Table of electron affinity and ionisation energy for films with (110) faces

Below are electron affinity and ionisation energy for 14 films with (110) faces. They come from calculations with HSEsol, carried out in VASP. The crystal structures had been relaxed with PBEsol before these calculations.

| crystal | crystal structure | film | electron affinity (eV) | ionisation energy (eV) |
|---|---|---|---|---|
| TiO2(110) | I4_1/amd | 6.7 Å | 3.890 | 7.571 |
| NaCl(110) | rock salt | 21.8 Å | 1.573 | 7.265 |
| CaCl2(110) | fluorite | 11.7 Å | 1.359 | 7.102 |
| TlCuSe2(110) | I-42d | 6.2 Å | 4.678 | 5.566 |
| AlN(110) | rock salt | 5.7 Å | 3.501 | 5.441 |
| GaAs(110) | zinc blende | 8.0 Å | 3.813 | 5.423 |
| AlSb(110) | zinc blende | 6.5 Å | 5.029 | 5.301 |
| SiGe(110) | zinc blende | 5.9 Å, H-capped | 3.006 | 5.153 |
| BaTe(110) | rock salt | 4.9 Å | 1.901 | 4.952 |
| ZnSnSb2(110) | I-42d | 8.9 Å | 4.402 | 4.900 |
| Pb2SeS(110) | P4/mmm | 6.0 Å | 2.949 | 4.758 |
| ScInN2(110) | P4/mmm | 9.1 Å | 3.398 | 4.340 |
| ScAlN2(110) | P4/mmm | 6.4 Å | 1.950 | 4.305 |
| K4NiPtH4(110) | P4/mmm | 5.7 Å | 1.549 | 2.775 |

Electron affinity and ionisation energy do not appear to be connected in any clear way here. Although NaCl(110) and K4NiPtH4(110) share nearly the same electron affinity (1.573 eV, 1.549 eV), they differ clearly in ionisation energy (7.265 eV, 2.775 eV). AlSb(110) has the largest electron affinity here, at 5.029 eV, and CaCl2(110) the smallest, at 1.359 eV.